This memo covers 15 crystals of space group P2_1. Their formation energy, band gap and volume per atom were calculated with SIESTA using PBE, and the results are tabulated below. The mean atomic mass column comes from the formula alone and involves no calculation.

| crystal | formation energy (eV/atom) | band gap (eV) | mean atomic mass (u) | volume per atom (Å³) |
|---|---|---|---|---|
| YTaO4 | -3.2362 | 3.1 | 55.6 | 12.2 |
| CaLiSiHO4 | -2.5542 | 4.9 | 17.5 | 11.1 |
| NaCaSiHO4 | -2.5153 | 4.6 | 19.5 | 11.9 |
| SiCO4 | -1.7662 | 6.5 | 17.3 | 10.7 |
| ScAlInN3 | -1.1300 | 2.4 | 38.1 | 13.6 |
| YAlInN3 | -1.0701 | 2.0 | 45.5 | 14.7 |
| AlInBN3 | -0.8028 | 2.3 | 32.4 | 10.2 |
| AlGaInN3 | -0.7036 | 1.6 | 42.3 | 12.7 |
| ZnCd3Se4 | -0.5998 | 0.8 | 89.8 | 27.8 |
| NiRuSi2 | -0.5946 | 0.0 | 54.0 | 12.4 |
| IrRuSi2 | -0.5704 | 0.0 | 87.4 | 13.5 |
| CoRuSi2 | -0.5638 | 0.0 | 54.0 | 12.3 |
| Ni4Si3Ge | -0.4219 | 0.0 | 49.0 | 12.6 |
| AlInAsN3 | -0.1995 | 1.2 | 43.1 | 13.7 |
| SiGe4Sn | 0.0448 | 0.0 | 72.9 | 25.5 |

The 4 crystals that contain oxygen have a mean band gap of 4.8 eV, against 0.9 eV for the remainder. On the whole, crystals with a higher formation energy have a smaller band gap. Compare AlInAsN3 with NiRuSi2: formation energy -0.1995 eV/atom against -0.5946 eV/atom, band gap 1.2 eV against 0.0 eV. Here the higher formation energy comes with a larger band gap, contrary to the tendency.

Measured band gaps are usually larger than those obtained with PBE.